In this example, the unnamed code and PBEsol were used to calculate the distance to the site's neighbours, substitution energy and change in volume per atom for 12 cobalt-doped crystals that contain germanium, and the results are collected in the table below.

```
crystal       crystal structure                      defect  mean distance to neighbours (Å)  substitution energy (eV)  change in volume (%)
Ni4Pt4Si5Ge3                 Pm  Co-doped, cell of 32 atoms                           2.5475                      −0.2                  −0.3
FeGe                      P2_13  Co-doped, cell of 32 atoms                           2.6271                      −0.2                  −0.1
FeGe2                    I4/mcm  Co-doped, cell of 24 atoms                           2.4906                      −0.1                  −0.2
Ni8Si3Ge                     Pm  Co-doped, cell of 24 atoms                           2.5317                       0.1                  −0.2
Pt4Si3Ge                     Pm  Co-doped, cell of 32 atoms                           2.5887                       0.1                  −1.5
Ni2Ge                  P6_3/mmc  Co-doped, cell of 36 atoms                           2.5941                       0.2                  −0.1
MnPdGe                    P-62m  Co-doped, cell of 27 atoms                           2.7563                       0.4                  −0.3
CdGeP2                    I-42d  Co-doped, cell of 32 atoms                           2.1328                       0.9                  −1.8
Ti2Pt2SiGe                P-4m2  Co-doped, cell of 24 atoms                           2.4233                       1.0                  −1.9
Si3Ge                     P-4m2  Co-doped, cell of 32 atoms                           2.2102                       1.6                  −1.3
Ge                     P4_32_12  Co-doped, cell of 48 atoms                           2.2982                       1.6                  −1.9
GeO2                     rutile  Co-doped, cell of 24 atoms                           1.8711                       2.7                  −1.1
```

Splitting the table into two groups helps. Those that contain nickel, 3 crystals in all, average 0.0 eV in substitution energy, compared with 0.9 eV for the rest. Next, compare substitution energy and distance to the site's neighbours. In this table, a higher substitution energy usually goes along with a smaller distance to the site's neighbours. Looking closely, Co-doped MnPdGe and Co-doped Ni4Pt4Si5Ge3 do not fit the pattern. The substitution energy is 0.4 eV for Co-doped MnPdGe and −0.2 eV for Co-doped Ni4Pt4Si5Ge3, while the distance to the site's neighbours is 2.7563 Å for Co-doped MnPdGe and 2.5475 Å for Co-doped Ni4Pt4Si5Ge3, so the distance to the site's neighbours of Co-doped MnPdGe is larger.